# Calculated densities of states near the Fermi level for crystals that contain gallium

The table lists the densities of states near the Fermi level of 8 crystals that contain gallium, calculated with PBEsol in CP2K. The structures were not relaxed with the method used here but were obtained earlier with r2SCAN. No calculation is involved in the mean atomic mass, which follows from the composition given by the formula.

| crystal | structure | mean atomic mass (u) | DOS within 0.2 eV of the Fermi level (states/eV per atom) |
|---|---|---|---|
| AlGaAsN | R3m | 46.4 | 0.1 |
| MgGaNi2 | Heusler | 52.9 | 0.6 |
| Sc2ZnGa | P4/mmm | 56.3 | 0.7 |
| Sc2GaAg | P4/mmm | 66.9 | 0.9 |
| ZrGa3 | I4/mmm | 75.1 | 0.2 |
| GaNiPdAs | Pmn2_1 | 77.4 | 0.3 |
| Ga2SbAs | P3m1 | 84.0 | 0.0 |
| AlGaIr2 | P4/mmm | 120.3 | 0.4 |

The density of states near the Fermi level ranges from 0.0 states/eV per atom for Ga2SbAs to 0.9 states/eV per atom for Sc2GaAg. Sorted by mean atomic mass, the crystals show no systematic order in density of states near the Fermi level. Of the crystals in the table, 3 contain arsenic. Their mean density of states near the Fermi level is 0.1 states/eV per atom, against 0.6 states/eV per atom for the remaining crystals.